# Crystals that contain zinc: band gap and formation energy

SIESTA was used with LDA for all entries. The table holds band gap and formation energy. It covers 20 crystals that contain zinc.

```
crystal,structure,band gap (eV),formation energy (eV/atom)
ZnTlF3,cubic perovskite,3.771,-2.3837
Sc3Zn2InO8,R-3m,3.087,-2.9771
ZnAlGa3CdO8,R3m,2.454,-2.2934
Zn3CdS4,P3m1,1.753,-0.8993
ZnCd2S3,C2,1.431,-0.7565
NaScZn4N4,P2/m,1.191,-0.7636
ZnHg2PbTe4,R3m,0.502,-0.1122
ZnPbS2,Pmmn,0.235,-0.6248
ZnPb4Se5,I4/mmm,0.226,-0.4897
Zn2Cd4Te3Se3,P3m1,0.215,-0.3282
MnZnCdTe3,Imm2,0.199,-0.0320
ZnSe,NiAs type,0.000,-0.4228
ZnCd3Pt3Sn,Pmm2,0.000,-0.1875
ZnAu3,Cu3Au type,0.000,-0.1378
ZnHgS2,P-6m2,0.000,-0.4153
K2ZnPbAs2,P-6m2,0.000,-0.1968
ZnRh,CsCl type,0.000,-0.4041
ZnCd3O4,P-6m2,0.000,-1.3400
LiZn,P4/mmm,0.000,-0.1098
Mn2ZnAu,P4/mmm,0.000,0.1868
```

The band gap and the formation energy tend to move in opposite directions. A larger band gap usually comes with a lower formation energy. ZnHg2PbTe4 and ZnCd3O4 break this trend. ZnHg2PbTe4 has the larger band gap of the two, 0.502 eV against 0.000 eV. Yet its formation energy is higher: −0.1122 eV/atom against −1.3400 eV/atom. MnZnCdTe3 and ZnSe likewise go against the tendency. The band gap of MnZnCdTe3 is 0.199 eV, and that of ZnSe is 0.000 eV. The larger band gap belongs to MnZnCdTe3. Even so, MnZnCdTe3 has the higher formation energy. Its value is −0.0320 eV/atom, compared with −0.4228 eV/atom for ZnSe.